**Numerical results for crystals of two elements: effective electron mass and minimum direct gap**

This table contains 9 crystals of two elements. For each, the effective electron mass and minimum direct gap were calculated with r2SCAN in GPAW. All calculations start from structures relaxed earlier with PBEsol.

| crystal | structure | electron mass (mₑ) | minimum direct gap (eV) |
|---|---|---|---|
| CdSe | wurtzite | 0.10 | 1.13 |
| ZnO | wurtzite | 0.19 | 1.23 |
| OsP2 | Pnnm | 0.71 | 1.30 |
| SnO2 | I4_1/amd | 0.24 | 2.65 |
| ZnS | P6_3mc | 0.20 | 2.83 |
| MgS | P6_3mc | 0.28 | 4.18 |
| NaN3 | R-3m | 1.50 | 4.87 |
| CaBr2 | Pnnm | 0.79 | 5.16 |
| SiO2 | P3_121 | 0.50 | 6.84 |

The minimum direct gap ranges from 1.13 eV for CdSe to 6.84 eV for SiO2. Across the table, the minimum direct gap mostly increases with the effective electron mass. OsP2 and ZnS depart from this tendency. The effective electron mass of OsP2 is larger (0.71 mₑ against 0.20 mₑ), but its minimum direct gap is smaller (1.30 eV against 2.83 eV). A further exception concerns NaN3 and SiO2: NaN3 has the larger effective electron mass (1.50 mₑ against 0.50 mₑ), yet its minimum direct gap is smaller (4.87 eV against 6.84 eV).